Crystals that contain tellurium, with calculated band gap and volume per atom

Values of band gap and volume per atom for 9 crystals that contain tellurium. They were calculated in VASP with r2SCAN. The column for mean atomic mass is not computed. It is taken from the chemical formula.

```json
[
  {"crystal": "Ba2TeSe (P4/mmm)", "mean atomic mass (u)": 120.31, "band gap (eV)": 2.120, "volume per atom (Å³)": 40.5},
  {"crystal": "NbAg3TeS3 (R3m)", "mean atomic mass (u)": 80.04, "band gap (eV)": 1.619, "volume per atom (Å³)": 28.5},
  {"crystal": "Zn4TeSe2S (Pmm2)", "mean atomic mass (u)": 72.39, "band gap (eV)": 1.498, "volume per atom (Å³)": 23.2},
  {"crystal": "W2TeO9 (P4/mmm)", "mean atomic mass (u)": 53.27, "band gap (eV)": 0.640, "volume per atom (Å³)": 13.6},
  {"crystal": "Cd6Te5Se (P2/m)", "mean atomic mass (u)": 115.95, "band gap (eV)": 0.000, "volume per atom (Å³)": 27.7},
  {"crystal": "InTe (I4/mmm)", "mean atomic mass (u)": 121.21, "band gap (eV)": 0.000, "volume per atom (Å³)": 30.2},
  {"crystal": "BiSbTe3 (Immm)", "mean atomic mass (u)": 142.71, "band gap (eV)": 0.000, "volume per atom (Å³)": 33.1},
  {"crystal": "Ge3SnTe4 (Pmmm)", "mean atomic mass (u)": 105.88, "band gap (eV)": 0.000, "volume per atom (Å³)": 28.0},
  {"crystal": "InTe (CsCl type)", "mean atomic mass (u)": 121.21, "band gap (eV)": 0.000, "volume per atom (Å³)": 28.7}
]
```

There is a tendency here. Crystals with a larger volume per atom usually have a higher mean atomic mass. NbAg3TeS3 goes against this: its volume per atom is larger than that of Cd6Te5Se (28.5 Å³ against 27.7 Å³), yet its mean atomic mass is lower (80.04 u against 115.95 u). The volume per atom is almost equal for NbAg3TeS3 (28.5 Å³) and InTe (CsCl type) (28.7 Å³). The mean atomic mass is not: 80.04 u against 121.21 u.